### A table of volume per atom and density for crystals that contain oxygen

For 12 crystals that contain oxygen, we calculate the volume per atom and density with CHGNet 0.3.0, running the calculations in the chgnet package, and collect the results in the table below. Unlike the other columns, the mean atomic mass needs no calculation beyond the formula itself.

```
crystal,volume per atom (Å³),mean atomic mass (u),density (g/cm³)
SiO2 (P4_32_12),15.5,20.03,2.1
SiO2 (fluorite),8.4,20.03,4.0
BaGeP2O8 (C2/m),13.6,33.33,4.1
VInO4 (Cmcm),14.4,38.29,4.4
SrCaTi2O6 (I-42m),11.9,31.94,4.5
Al2MoO6 (P4_2/mnm),10.0,27.32,4.6
MoTeO6 (P4/mmm),14.2,39.94,4.7
Sr2CuO3 (Immm),14.9,47.80,5.3
VSnO4 (I4_1md),11.5,38.94,5.6
TaInO4 (P2/c),12.5,59.96,7.9
W3O8 (Cmmm),12.2,61.77,8.4
PbSbNO2 (P4/mmm),13.8,74.99,9.0
```

Between SiO2 (fluorite), at 8.4 Å³, and SiO2 (P4_32_12), at 15.5 Å³, lie the volumes per atom of all the other crystals. In these crystals, the volume per atom does not follow the mean atomic mass in any clear way. Similar mean atomic masses do not guarantee similar volumes per atom. VInO4 has 38.29 u and 14.4 Å³, while VSnO4 has 38.94 u and 11.5 Å³.